Maximum atomic spin moments of crystals that contain bromine

For 9 crystals that contain bromine the calculated maximum atomic spin moments are given below. The calculations used LDA and were run in CP2K. All structures had first been relaxed using PBE+D3(BJ). Unlike the other columns, the mean atomic mass is taken from the formula rather than calculated.

```
crystal    structure  max. spin moment of an atom (μB)  mean atomic mass (u)
VBrO            Pmmn                             2.108                    49
Fe2PBr          P4mm                             2.371                    56
Ni2PBr2Cl       Pmm2                             0.728                    57
CrBr2            P-1                             4.011                    71
TiBr3            R-3                             1.058                    72
TiBr3            P-1                             1.060                    72
NiBr2           R-3m                             1.304                    73
VBiP2Br2          Pm                             0.000                    80
MoBr3       P6_3/mcm                             0.000                    84
```

With mean atomic masses of 71 u and 72 u, CrBr2 and TiBr3 (R-3) are close in mean atomic mass, yet the maximum atomic spin moment is 4.011 μB for CrBr2 and 1.058 μB for TiBr3 (R-3). There is a tendency for the maximum atomic spin moment to go down as the mean atomic mass goes up, with some exceptions. The tendency does not hold for NiBr2 and Ni2PBr2Cl. Although NiBr2 has the higher mean atomic mass, 73 u compared with 57 u, its maximum atomic spin moment of 1.304 μB is larger than the 0.728 μB of Ni2PBr2Cl. CrBr2 likewise does not follow the pattern when set beside VBrO. With 71 u against 49 u, its mean atomic mass is higher, while its maximum atomic spin moment is larger: 4.011 μB for CrBr2 and 2.108 μB for VBrO.